Below are 6 crystals of space group I4mm that contain oxygen with their lattice parameter a and shear modulus, all calculated with PBE+D3(BJ) using VASP.

```
crystal     a (Å)  shear modulus (GPa)
Bi4Br3ClO4   5.56                 26.6
Bi4BrCl3O4   5.53                 29.3
Bi3SbBr4O4   5.52                 25.7
CdSnO2       3.89                 17.8
MgSnO2       3.85                 21.9
CuSnO2       3.84                 22.4
```

Where the shear modulus is higher, the lattice parameter a tends to be larger as well. An exception: CuSnO2 has a higher shear modulus than CdSnO2 (22.4 GPa against 17.8 GPa), and still its lattice parameter a of 3.84 Å is smaller than that of CdSnO2, 3.89 Å. For the 3 crystals that contain bromine, the mean lattice parameter a is 5.54 Å. For the rest it is 3.86 Å.